To get a feel for how such data can be read, we start from a table of 8 point defects in crystals that contain oxygen. Their distance to the site's neighbours, gap between filled and empty levels, change in volume per atom and maximum atomic spin moment were calculated with r2SCAN in the unnamed code.

```
crystal  crystal structure                      defect  mean distance to neighbours (Å)  gap between filled and empty levels (eV)  change in volume (%)  max. spin moment of an atom (μB)
ZrHf3O8               Amm2   Y-doped, cell of 24 atoms                             2.28                                     0.550                 3.243                             0.435
Bi2SeO2             I4/mmm                    3.85% Ru                             2.33                                     0.636                −0.203                             3.324
BeO               P4_2/mnm   P-doped, cell of 32 atoms                             2.00                                     1.231                 6.856                             0.307
NiMoO4                P2/c  Ga-doped, cell of 24 atoms                             1.99                                     0.000                −0.299                             1.597
ZrO2              P4_2/nmc  Rh-doped, cell of 48 atoms                             1.98                                     0.889                 0.189                             0.613
HfO2              P4_2/nmc                    6.25% Fe                             1.81                                     1.150                 0.752                             3.226
MgO2                  Pa-3                     12.5% B                             1.31                                     1.310                12.262                             0.133
HfNb3O6                R-3  As-doped, cell of 40 atoms                             2.50                                     0.297                 2.215                             0.212
```

Reading down the column, we find that the maximum atomic spin moment is largest for Bi2SeO2 with 3.85% Ru, at 3.324 μB, and smallest for MgO2 with 12.5% B, at 0.133 μB. As a rule of thumb for this table, a larger maximum atomic spin moment mostly comes with a smaller change in volume per atom, even if not every pair of crystals follows it. Not every pair follows the trend, however. Y-doped ZrHf3O8 has a larger maximum atomic spin moment than As-doped HfNb3O6, with 0.435 μB compared with 0.212 μB, but its change in volume per atom of 3.243 % is larger than the 2.215 % of As-doped HfNb3O6.